Here we give the density, lattice parameter a and formation energy of 10 crystals of space group P4/mcc that contain oxygen. The values come from MACE-MPA-0 calculations in MACE. The mean atomic mass is not a calculated result. It follows from the formula.

| crystal | mean atomic mass (u) | density (g/cm³) | a (Å) | formation energy (eV/atom) |
|---|---|---|---|---|
| Sr2HfTaO6 | 63 | 7.67 | 5.7509 | -3.267 |
| Sr2ZrHfO6 | 54 | 6.33 | 5.8128 | -3.471 |
| Sr2ZrTiO6 | 41 | 5.11 | 5.6799 | -3.321 |
| Sr2GaSbO6 | 46 | 6.02 | 5.6246 | -2.348 |
| La2AlGaO6 | 47 | 6.72 | 5.4605 | -3.140 |
| NbO4 | 31 | 4.68 | 4.4986 | -1.144 |
| Sr2NbRuO6 | 47 | 5.90 | 5.6506 | -2.495 |
| Sr2RuSnO6 | 49 | 6.17 | 5.6916 | -2.106 |
| Sr2HfSnO6 | 57 | 6.84 | 5.7578 | -2.964 |
| Sr2TiRuO6 | 42 | 5.61 | 5.6063 | -2.609 |

Sr2ZrHfO6 has the largest lattice parameter a in the table, 5.8128 Å. NbO4 has the smallest, 4.4986 Å. Crystals with a higher mean atomic mass mostly have a larger lattice parameter a as well. There are exceptions. Sr2ZrTiO6 and La2AlGaO6 are a counterexample. With 47 u against 41 u, La2AlGaO6 has the higher mean atomic mass. But its lattice parameter a is smaller: 5.4605 Å, against 5.6799 Å for Sr2ZrTiO6. Sr2HfTaO6 and Sr2ZrHfO6 also break the trend. The mean atomic mass of Sr2HfTaO6 is higher, at 63 u against 54 u. But the lattice parameter a of Sr2HfTaO6 is smaller, at 5.7509 Å against 5.8128 Å.